The density and mean nearest-neighbour distance of crystals of space group P4/nmm from calculation

The following table reports calculated values of the density and mean nearest-neighbour distance for 8 crystals of space group P4/nmm, obtained at the PBEsol level in Quantum ESPRESSO. Mean atomic masses are included for reference and follow from the formulas rather than from any calculation.

```
crystal     mean atomic mass (u)  density (g/cm³)  mean nearest-neighbour distance (Å)
CaNiGeH                     43.1            4.884                               2.3003
NaAgSe                      69.9            5.481                               2.8272
AuPt                       196.0           20.432                               2.7815
LiTi                        27.4            2.516                               2.7568
HfGeSe                     110.0            9.976                               2.7120
WS3                         70.0            4.018                               2.2121
SrZnSbF                     73.4            5.786                               2.6012
BaSrZrHfO6                  59.1            6.885                               2.2316
```

Knowing the mean nearest-neighbour distance of a crystal in this set says little about its density, since the two vary without any evident pattern. WS3 has the smallest mean nearest-neighbour distance in the table, 2.2121 Å, whereas that of NaAgSe, 2.8272 Å, is the largest.